Calculated mean nearest-neighbour distance and formation energy of crystals that contain zinc

This table summarises the mean nearest-neighbour distance and formation energy of 17 crystals that contain zinc. The values are not measured but were calculated with PBE in VASP 6.6.1.

| crystal | mean nearest-neighbour distance (Å) | formation energy (eV/atom) |
|---|---|---|
| ZnAg2Au (Pmm2) | 2.848 | -0.0799 |
| HfZn2GeO6 (R3) | 1.958 | -2.0674 |
| MgZnSe2 (P3m1) | 2.513 | -0.9659 |
| TiZnTl2S4 (C2/m) | 2.590 | -0.7285 |
| Zn3TeO2 (Cmc2_1) | 2.140 | -0.9773 |
| ZnAl4Cu (I422) | 2.583 | -0.0534 |
| ZnSn2O3 (Immm) | 2.156 | -1.0729 |
| ZnSnO2 (R3m) | 2.093 | -1.1159 |
| Ti4ZnCd (Cmmm) | 2.819 | -0.0989 |
| Zn4TeSe2S (Aem2) | 2.456 | -0.6435 |
| Ca3ZnO4 (R-3m) | 2.339 | -2.5203 |
| ZnSiAsP (R3m) | 2.352 | -0.0885 |
| ZnPbS2 (P4/mmm) | 2.803 | -0.3186 |
| Zn2HgSn3P6 (P-4m2) | 2.481 | -0.1121 |
| Mg2Zn2TeS3 (Pmm2) | 2.449 | -0.9503 |
| Na2Zn (I4/mcm) | 3.043 | 0.0264 |
| Zn4CdO5 (R3m) | 2.012 | -1.3165 |

The formation energy ranges from -2.5203 eV/atom for Ca3ZnO4 to 0.0264 eV/atom for Na2Zn. In general, the mean nearest-neighbour distance increases with the formation energy, although the correspondence is not strict. ZnSiAsP departs from this tendency. Its formation energy is higher than that of TiZnTl2S4 (-0.0885 eV/atom against -0.7285 eV/atom), yet its mean nearest-neighbour distance is smaller (2.352 Å against 2.590 Å). A mean formation energy of -1.5117 eV/atom is found for the 6 crystals that contain oxygen, as against -0.3648 eV/atom for the rest of the table.